Calculated with r2SCAN in VASP: density and band gap for 10 crystals that contain oxygen. Mean atomic mass is taken from the formula alone. Whether each crystal can be made is not shown by calculations of this kind, and some are known only on paper.

```json
[
  {"crystal": "InAu3O2 (Pmma)", "mean atomic mass (u)": 123.0, "density (g/cm³)": 10.587, "band gap (eV)": 0.00},
  {"crystal": "Hf2SO (P-6m2)", "mean atomic mass (u)": 101.3, "density (g/cm³)": 11.732, "band gap (eV)": 0.00},
  {"crystal": "CuAgO (P4_322)", "mean atomic mass (u)": 62.5, "density (g/cm³)": 6.739, "band gap (eV)": 0.52},
  {"crystal": "ScBiO3 (P-3m1)", "mean atomic mass (u)": 60.4, "density (g/cm³)": 7.558, "band gap (eV)": 2.17},
  {"crystal": "CoCu3Pd4O8 (R-3m)", "mean atomic mass (u)": 50.2, "density (g/cm³)": 7.686, "band gap (eV)": 0.00},
  {"crystal": "LuY2ScO6 (R3)", "mean atomic mass (u)": 49.4, "density (g/cm³)": 5.602, "band gap (eV)": 4.83},
  {"crystal": "ZrSnO4 (Pnc2)", "mean atomic mass (u)": 45.7, "density (g/cm³)": 6.208, "band gap (eV)": 3.78},
  {"crystal": "HfSiGeSnO8 (P-1)", "mean atomic mass (u)": 43.8, "density (g/cm³)": 7.006, "band gap (eV)": 2.91},
  {"crystal": "MoO2 (P4_2/mnm)", "mean atomic mass (u)": 42.6, "density (g/cm³)": 6.473, "band gap (eV)": 0.00},
  {"crystal": "ZrHfTi6O16 (Pmmm)", "mean atomic mass (u)": 33.9, "density (g/cm³)": 5.116, "band gap (eV)": 2.36}
]
```

Crystals with a higher mean atomic mass mostly have a higher density, with some exceptions. One exception: the mean atomic mass of CuAgO is higher than that of CoCu3Pd4O8, 62.5 u against 50.2 u, yet its density, 6.739 g/cm³, is lower than 7.686 g/cm³. CuAgO is less dense than CoCu3Pd4O8 despite its heavier atoms. They take up more room: 15.393 Å³ per atom against 10.846 Å³. The density of Hf2SO, 11.732 g/cm³, is the highest in the table. That of ZrHfTi6O16, 5.116 g/cm³, is the lowest.